The distance to the site's neighbours and change in volume per atom of 14 point defects in crystals that contain antimony appear in the table that follows. They come from calculations with PBE, carried out in VASP 6.6.1.

| crystal | crystal structure | defect | mean distance to neighbours (Å) | change in volume (%) |
|---|---|---|---|---|
| GaInSb2 | P3m1 | 25% Sn | 2.84 | -0.265 |
| ScAlSb2 | R3m | Zr-doped, cell of 28 atoms | 2.83 | -0.190 |
| Ga2In2SbAs3 | Amm2 | 25% Pb | 2.82 | 2.797 |
| AlGaSbAs | R3m | Te-doped, cell of 28 atoms | 2.79 | 2.733 |
| CdSnSbP | R3m | Se-doped, cell of 28 atoms | 2.78 | 1.374 |
| InFe2Co4Sb | R-3m | Hg-doped, cell of 32 atoms | 2.78 | 0.104 |
| AlGa4Sb5 | Imm2 | 25% Ge | 2.76 | 2.338 |
| Cu2BiSb | P-6m2 | 25% Cd, −2% biaxial strain in the (0001) plane | 2.76 | -1.835 |
| InSb | wurtzite | Si-doped, cell of 36 atoms | 2.68 | -0.945 |
| Al2SbAs | R3m | Se-doped, cell of 28 atoms | 2.58 | -1.349 |
| In4SbAsP2 | R3m | Al-doped, cell of 32 atoms | 2.55 | -1.361 |
| Ga4SbAs3 | R3m | 25% Si | 2.47 | -0.554 |
| Na2BiSbO6 | R3 | Mg-doped, cell of 40 atoms | 2.32 | -2.369 |
| Al3In3Sb4P2 | P3m1 | N-doped, cell of 36 atoms | 2.30 | -2.489 |

- As a general tendency, where the distance to the site's neighbours is larger, the change in volume per atom is larger too.
- Compare GaInSb2 with 25% Sn with AlGa4Sb5 with 25% Ge. The distance to the site's neighbours of GaInSb2 with 25% Sn is larger (2.84 Å against 2.76 Å), while its change in volume per atom is smaller (-0.265 % against 2.338 %).
- Likewise, Cu2BiSb with 25% Cd has a larger distance to the site's neighbours than Ga4SbAs3 with 25% Si (2.76 Å and 2.47 Å respectively), while its change in volume per atom is smaller (-1.835 % and -0.554 %).
- The distance to the site's neighbours hardly distinguishes Hg-doped InFe2Co4Sb (2.78 Å) from AlGa4Sb5 with 25% Ge (2.76 Å), yet their changes in volume per atom differ markedly, at 0.104 % and 2.338 %.